What follows is a table of 18 crystals that contain nitrogen together with their mean nearest-neighbour distance and minimum optical phonon frequency. The values are not measured but calculated, using PET-OMAD-S as implemented in UPET.

\begin{tabular}{lrrr}
\hline
crystal & structure & mean nearest-neighbour distance (Å) & min. optical phonon at Γ (cm⁻¹) \\
\hline
Sc3In2BN6 & P3m1 & 2.1748 & -553 \\
In2B4Sb5N & P3m1 & 2.2219 & -266 \\
Y2ScAlN4 & P2/m & 2.2428 & -42 \\
B3SbAs2N2 & P3m1 & 1.7688 & 48 \\
ScAl2In3N6 & P3m1 & 2.0083 & 51 \\
MgHg2N2 & P-3m1 & 2.3001 & 56 \\
AlIn3SbN3 & Pmm2 & 2.1362 & 72 \\
MgZr2N3Cl & P4/mmm & 2.2138 & 86 \\
YScIn2N4 & Pm & 2.2979 & 86 \\
ScAlN2 & P-6m2 & 2.0284 & 87 \\
WMo3N4 & P-6m2 & 2.1406 & 113 \\
ZrHf2C2N & I4mm & 2.2775 & 126 \\
Sc5InN6 & P2/m & 2.2218 & 127 \\
MgSnN2 & P3m1 & 2.0490 & 129 \\
ScInN2 & I-42d & 2.1080 & 129 \\
YSc6InN8 & Cmmm & 2.2373 & 131 \\
Lu3ZrN4 & Pm-3m & 2.3121 & 145 \\
TiMoN & R3m & 2.0704 & 188 \\
\hline
\end{tabular}

No clear connection between the mean nearest-neighbour distance and the minimum optical phonon frequency can be made out in this table. Among these crystals the minimum optical phonon frequency is highest for TiMoN, at 188 cm⁻¹, and lowest for Sc3In2BN6, at -553 cm⁻¹. Among the 3 crystals that contain boron, the minimum optical phonon frequency is -257 cm⁻¹ on average, while the remaining crystals give a mean of 99 cm⁻¹. Following common practice, the table reports imaginary phonon frequencies as negative values, and each of these indicates that the structure, as given, is not stable. A calculation of this kind cannot decide whether a crystal can be made, and some of the crystals here exist only on paper.